# Table of elastic constant C44, maximum zone-centre phonon frequency without LO shift and minimum optical phonon frequency for crystals of space group R3m

We look at 10 crystals of space group R3m. The table gives their elastic constant C44, maximum zone-centre phonon frequency without LO shift and minimum optical phonon frequency. The values were calculated in SIESTA with vdW-DF-cx.

| crystal | C44 (GPa) | max. phonon at Γ, no LO shift (cm⁻¹) | min. optical phonon at Γ (cm⁻¹) |
|---|---|---|---|
| MgZn4Se2S3 | 17 | 365.0 | 26 |
| Hg2PI | 1 | 301.6 | 28 |
| AlHgSbSe | 19 | 338.4 | 30 |
| Mg2PI | 3 | 395.8 | 43 |
| Mg2PBr | 6 | 392.4 | 53 |
| Mg2PCl | 9 | 387.8 | 55 |
| ZnPbSeS | 35 | 221.6 | 59 |
| GePbSeS | 51 | 202.7 | 63 |
| Al2PN | 50 | 630.7 | 146 |
| WS2 | 21 | 431.4 | 295 |

As a rule, the minimum optical phonon frequency is higher in the crystals whose elastic constant C44 is higher. The rule is not strict. The trend has exceptions. One is MgZn4Se2S3. Its elastic constant C44 is 17 GPa, above the 3 GPa of Mg2PI. But its minimum optical phonon frequency, 26 cm⁻¹, is lower than the 43 cm⁻¹ of Mg2PI. The elastic constant C44 ranges from 1 GPa for Hg2PI to 51 GPa for GePbSeS.